Calculated outward shift of the neighbours and defect formation energy of point defects in crystals that contain gallium

For 10 point defects in crystals that contain gallium, the outward shift of the neighbours and defect formation energy were calculated with LDA, using GPAW 26.7.0, and are listed below.

| crystal | crystal structure | defect | mean outward shift of neighbours (Å) | defect formation energy (eV) |
|---|---|---|---|---|
| Ga2CS | R3m | Ga vacancy (4-fold site), cell of 27 atoms | 0.32 | 3.285 |
| GaInAs2 | P-4m2 | In-on-Ga antisite, cell of 32 atoms | 0.13 | 0.176 |
| Al2GaInS6 | R3 | Al vacancy (site 2 of 2), cell of 29 atoms | 0.04 | 5.973 |
| Ga2Cu | P4/mmm | Cu-on-Ga antisite, cell of 24 atoms | −0.06 | 0.128 |
| Ga3Ru | P4_2/mnm | Ru vacancy, cell of 31 atoms | −0.09 | 3.152 |
| GaBSbAs | R3m | As-on-Sb antisite, cell of 28 atoms | −0.12 | −0.034 |
| Al2GaP3 | P3m1 | P vacancy (next to 3 Al and 1 Ga), cell of 23 atoms | −0.17 | 3.871 |
| Ga5In3As8 | Amm2 | Ga vacancy (site 3 of 3), cell of 31 atoms | −0.28 | 3.194 |
| AlGa3Sb4 | R3m | Ga vacancy (site 1 of 3), cell of 31 atoms | −0.30 | 2.006 |
| AlGa3In2Sb6 | P3m1 | In vacancy (site 2 of 2), cell of 35 atoms | −0.48 | 1.647 |

No consistent trend connects the outward shift of the neighbours with the defect formation energy here.

Defect energies are given for neutral defects, with atoms exchanged with the pure elements.